This table covers 7 crystals of space group Pm that contain selenium. It shows density and density of states near the Fermi level. These were computed with LDA, using SIESTA.

```
crystal     density (g/cm³)  DOS within 0.2 eV of the Fermi level (states/eV per atom)
ZrHfTe2Se2            7.313                                                        0.2
TaPtSeS3              8.102                                                        0.6
CuGeSeS               5.583                                                        0.4
GaAgSeS               6.477                                                        0.4
Cd2Sn2Se3S            6.490                                                        0.1
GaAgTeSe              7.252                                                        0.4
HfSnTe2Se2            7.087                                                        0.3
```

Sorting by density gives no clear order in density of states near the Fermi level. The two look unrelated in this set. A caveat: calculations of this kind cannot tell us if every crystal here can be made. Some are known only on paper.